Crystals of space group Pmn2_1 that contain arsenic and their calculated formation energy, lattice parameter c and volume per atom

Listed here are 9 crystals of space group Pmn2_1 that contain arsenic together with their formation energy, lattice parameter c and volume per atom, which were computed with SevenNet-l3i5 using SevenNet 0.13.0. The mean atomic mass needs no calculation of the crystal and is obtained from the formula alone.

| crystal | formation energy (eV/atom) | c (Å) | mean atomic mass (u) | volume per atom (Å³) |
|---|---|---|---|---|
| InAuAsCl | -0.228 | 5.11 | 106 | 23.73 |
| FeSbAs | -0.155 | 6.23 | 84 | 17.67 |
| In2AsN | 0.084 | 6.38 | 80 | 21.64 |
| AlGa2SbAs2 | -0.301 | 5.92 | 73 | 25.71 |
| CuAgAs2S2 | -0.122 | 5.68 | 64 | 21.94 |
| GaAlAs2 | -0.427 | 5.75 | 62 | 23.73 |
| Ga2AsN | -0.104 | 5.95 | 57 | 16.89 |
| Co2AsP | -0.474 | 5.63 | 56 | 12.40 |
| TaAsO4 | -1.955 | 4.72 | 53 | 13.49 |

There is a general tendency for the formation energy to be higher in crystals whose lattice parameter c is larger. This is not without exceptions. AlGa2SbAs2, whose lattice parameter c of 5.92 Å is larger than that of CuAgAs2S2 (5.68 Å), has a formation energy of -0.301 eV/atom, which is lower than the -0.122 eV/atom of CuAgAs2S2. At one end of the range stands In2AsN, whose lattice parameter c of 6.38 Å is the largest in the table, and at the other end TaAsO4, with 4.72 Å.